For 17 crystals of four elements, the elastic constant C12 and Debye temperature given here were calculated with PET-MAD-S 1.6, using UPET 0.3.1.

```
crystal     structure  C12 (GPa)  elastic Debye temperature (K)
CdSnSeS        P4/mmm         58                          248.3
Nb2W2CN3         P3m1        168                          607.8
Cs2NaScCl6      Fm-3m         10                          235.6
MgCu2GeTe4        I-4         40                          205.5
CuAuSnBi         P3m1         68                          182.9
RbPb2PBr2       P-6m2         23                          162.5
ScInBiN3         I4mm         77                          400.8
Ba2Li2CS        P-6m2         29                          271.6
GaAg2BS4          I-4         63                          250.5
KMg2GaS4        I-42m         42                          298.4
Ga4CdSb4Se        R3m         30                          233.7
ZnSiAsP           R3m         54                          375.3
KSr2AsBr2       P-6m2         20                          203.2
Zr3Hf3TiN7       I4mm        201                          538.0
VW3CN3           P3m1        181                          531.5
AlGaBN3          P3m1        194                          755.2
BaRh2AsP         I4mm         45                          283.0
```

At 755.2 K, the Debye temperature of AlGaBN3 is the highest listed here. The lowest value, 162.5 K, is that of RbPb2PBr2. Where the Debye temperature is higher, the elastic constant C12 is mostly higher as well. Ba2Li2CS goes against this trend. Its Debye temperature is higher than that of CuAuSnBi, 271.6 K against 182.9 K. Yet its elastic constant C12 is lower, 29 GPa against 68 GPa. For the 5 crystals in the table that contain nitrogen, the mean Debye temperature comes to 566.7 K. The remaining crystals have a mean of 245.9 K.